### Crystals of space group P3m1: density, Debye temperature and longitudinal speed of sound

Here 14 crystals of space group P3m1 are set side by side by their density, Debye temperature and longitudinal speed of sound. Every value was computed with SevenNet-0 using SevenNet 0.13.0.

| crystal | density (g/cm³) | elastic Debye temperature (K) | longitudinal speed of sound (km/s) |
|---|---|---|---|
| ZrSi5C6 | 3.694 | 657 | 8.979 |
| Al2InB3N6 | 4.402 | 674 | 8.219 |
| KTiTlF6 | 4.481 | 176 | 2.801 |
| Cd7HgTe2S6 | 5.197 | 170 | 3.423 |
| MgCd2CoO4 | 5.308 | 282 | 4.878 |
| ZnHgS2 | 5.831 | 208 | 3.654 |
| ScGaIn4N6 | 6.029 | 383 | 5.592 |
| AlAuTe2 | 6.367 | 126 | 2.971 |
| Sn2PbTe2Se | 6.731 | 144 | 2.887 |
| Zr4Hf2P5C | 7.071 | 392 | 5.683 |
| YBiO3 | 7.730 | 284 | 4.457 |
| TiNbWN3 | 9.765 | 391 | 6.248 |
| TaWMoP3 | 10.207 | 338 | 5.468 |
| VW7N8 | 14.794 | 445 | 6.125 |

In most cases, the crystals with the higher Debye temperature are also the ones with the higher longitudinal speed of sound. The trend does not always hold. KTiTlF6 has a higher Debye temperature than AlAuTe2 (176 K against 126 K), yet its longitudinal speed of sound is lower: 2.801 km/s compared with 2.971 km/s. The highest Debye temperature in the table belongs to Al2InB3N6, at 674 K, while AlAuTe2 sits at the other end with 126 K. The 3 crystals in the table that contain tellurium have a mean Debye temperature of 147 K, compared with 385 K for the rest.